# Crystals of space group Cm that contain phosphorus: density, formation energy and volume per atom

The table below lists the density, formation energy and volume per atom of 10 crystals of space group Cm that contain phosphorus, all calculated with r2SCAN in VASP 6.6.1.

| crystal | density (g/cm³) | formation energy (eV/atom) | volume per atom (Å³) |
|---|---|---|---|
| Ta4AsP3 | 11.46 | -0.910 | 16.15 |
| Ta2Nb2AsP3 | 9.15 | -0.967 | 16.24 |
| Ga4P3F3 | 4.18 | -1.366 | 17.02 |
| Ta3Nb3As5P | 9.87 | -0.766 | 17.21 |
| Al2Ga2InP5 | 3.61 | -0.570 | 21.33 |
| Ga3InAs2P2 | 4.88 | -0.447 | 22.78 |
| Al5SbAs5P | 3.88 | -0.421 | 23.59 |
| Al6Sb3AsP2 | 3.67 | -0.430 | 25.06 |
| Al3Sb2P | 3.76 | -0.366 | 26.16 |
| HfGeSn2P4 | 4.83 | -0.100 | 26.31 |

The volume per atom spans a range from 16.15 Å³ for Ta4AsP3 up to 26.31 Å³ for HfGeSn2P4. A higher formation energy mostly goes together with a larger volume per atom in this table, although some crystals depart from this. Exceptions exist, and Ta4AsP3 and Ga4P3F3 provide one. Although Ta4AsP3 has the higher formation energy of the two, -0.910 eV/atom against -1.366 eV/atom, its volume per atom of 16.15 Å³ is smaller than that of Ga4P3F3, 17.02 Å³. Averaged over the 3 crystals that contain tantalum, the volume per atom comes to 16.53 Å³, compared with 23.18 Å³ for the rest.